**Maximum atomic spin moment and band gap of crystals of space group R3m**

For 10 crystals of space group R3m, the table reports maximum atomic spin moment and band gap as obtained from calculations with PBE. These calculations were carried out in SIESTA.

| crystal | max. spin moment of an atom (μB) | band gap (eV) |
|---|---|---|
| NaTi4BiO8 | 0.56 | 0.000 |
| CdNiS2 | 0.86 | 0.000 |
| Co2Ni3Cu2 | 1.71 | 0.000 |
| FeAuSe2 | 3.42 | 0.000 |
| FeAsO3 | 4.04 | 0.219 |
| Li2V3MnO8 | 4.26 | 0.297 |
| V3MnAg2O8 | 4.46 | 0.431 |
| MnCdS2 | 4.52 | 0.740 |
| MnZnSe2 | 4.68 | 0.445 |
| MnCdSe2 | 4.69 | 0.403 |

A mean band gap of 0.463 eV is found for the 5 crystals that contain manganese. The other crystals give a mean of 0.044 eV. Crystals with a larger band gap tend to have a larger maximum atomic spin moment. A counterexample is found in MnCdS2 and MnCdSe2. With 0.740 eV against 0.403 eV, MnCdS2 has the larger band gap. With 4.52 μB against 4.69 μB, its maximum atomic spin moment is still smaller than that of MnCdSe2.